## Worked example: mean nearest-neighbour distance and density of states near the Fermi level of crystals of space group P-6m2

Below are 12 crystals of space group P-6m2. For each one the mean nearest-neighbour distance and density of states near the Fermi level were calculated with PBEsol, using GPAW 26.7.0.

| crystal | mean nearest-neighbour distance (Å) | DOS within 0.2 eV of the Fermi level (states/eV per atom) |
|---|---|---|
| Zn3Ge3B2C2 | 2.08 | 0.2 |
| Mn2AsN | 2.12 | 0.8 |
| WMoC2 | 2.18 | 0.2 |
| Zr2Ta2VN5 | 2.19 | 0.4 |
| Nb4WC2N3 | 2.20 | 0.3 |
| ZrTiVN | 2.32 | 1.1 |
| Ba2Hf2P3F3 | 2.53 | 0.3 |
| Li2CdSn | 2.62 | 0.5 |
| Zn3Pt3Sn2 | 2.68 | 0.3 |
| AgAu4Sb | 2.75 | 0.3 |
| BaPtSb | 2.94 | 0.7 |
| LiMg7 | 3.11 | 0.4 |

Compare the mean nearest-neighbour distance with the density of states near the Fermi level. No clear pattern appears.